Computed mean nearest-neighbour distance, interlayer binding energy, layer spacing and band gap for sheets that contain bismuth

For 10 sheets that contain bismuth I have computed the mean nearest-neighbour distance, interlayer binding energy, layer spacing and band gap with PBE+D3(BJ), using GPAW 26.7.0. The results are collected in the table below.

| crystal | form | mean nearest-neighbour distance (Å) | binding energy of the two layers (J/m²) | layer spacing (Å) | band gap (eV) |
|---|---|---|---|---|---|
| BiAsTeSe2 | parallel, Te over Bi | 2.830 | 0.39 | 9.7839 | 0.5 |
| Bi2Te3 | turned 180°, Te over Bi | 3.092 | 0.42 | 10.3492 | 0.6 |
| Bi2Se2S | parallel, Se over Bi | 2.873 | 0.34 | 9.6940 | 0.6 |
| MnBi2Te4 | turned 180°, Te over Te | 2.962 | 0.24 | 14.6080 | 0.5 |
| Bi2Se3 | parallel, Se over Bi | 2.898 | 0.34 | 9.8481 | 0.6 |
| BiSbTe3 | parallel, Te over Te | 3.046 | 0.24 | 11.2266 | 0.6 |
| BiSbSe3 | turned 180°, Se over Sb | 2.858 | 0.38 | 9.6217 | 0.4 |
| BiSbTe2S | turned 180°, Te over S | 2.958 | 0.41 | 9.8844 | 0.5 |
| InBiPBr | turned 180°, Bi over P | 2.836 | 0.46 | 8.0008 | 0.0 |
| Bi2Te2S | turned 180°, Te over S | 3.006 | 0.40 | 9.9731 | 0.6 |

On the whole, crystals with a larger mean nearest-neighbour distance also have a larger layer spacing, although the rule is not without exceptions. I note an exception in Bi2Te3 and MnBi2Te4. Although Bi2Te3 has a larger mean nearest-neighbour distance (3.092 Å) than MnBi2Te4 (2.962 Å), its layer spacing of 10.3492 Å is smaller than the 14.6080 Å found for MnBi2Te4.